# Table of volume per atom, formation energy and basal-plane lattice thermal conductivity at 300 K for crystals of space group I-4m2

The table lists volume per atom, formation energy and basal-plane lattice thermal conductivity at 300 K for 13 crystals of space group I-4m2, calculated with PET-OMat-S in UPET.

| crystal | volume per atom (Å³) | formation energy (eV/atom) | basal-plane lattice thermal conductivity at 300 K (W/(m K)) |
|---|---|---|---|
| Zn2HgTe3 | 31.85 | -0.359 | 2.24 |
| GaIn2Bi3 | 38.16 | 0.043 | 4.48 |
| Zn2CdTe3 | 31.69 | -0.463 | 6.67 |
| Ga3In5Sb8 | 34.07 | -0.109 | 7.51 |
| Ga5In3Sb8 | 32.44 | -0.115 | 8.73 |
| Al2In3Sb5 | 33.86 | -0.115 | 9.95 |
| Zn3TeS2 | 23.13 | -0.654 | 10.08 |
| Al2In3As5 | 27.03 | -0.315 | 15.28 |
| GaIn2AsP2 | 25.47 | -0.259 | 21.14 |
| Al2In3P5 | 24.02 | -0.373 | 30.20 |
| AlGa2P3 | 20.87 | -0.490 | 44.89 |
| Al2In3N5 | 13.68 | -0.490 | 64.19 |
| AlB2N3 | 7.38 | -1.047 | 190.74 |

Basal-plane lattice thermal conductivity at 300 K ranges from 2.24 W/(m K) for Zn2HgTe3 to 190.74 W/(m K) for AlB2N3. Crystals with a higher basal-plane lattice thermal conductivity at 300 K mostly have a smaller volume per atom.

Ga3In5Sb8 and Zn2HgTe3 deviate from this tendency. Ga3In5Sb8 has the higher basal-plane lattice thermal conductivity at 300 K of the two (7.51 W/(m K) against 2.24 W/(m K)), yet its volume per atom is larger than that of Zn2HgTe3 (34.07 Å³ against 31.85 Å³). Averaged over the 6 crystals that contain aluminium, the basal-plane lattice thermal conductivity at 300 K is 59.21 W/(m K). Averaged over the rest, it is 8.69 W/(m K).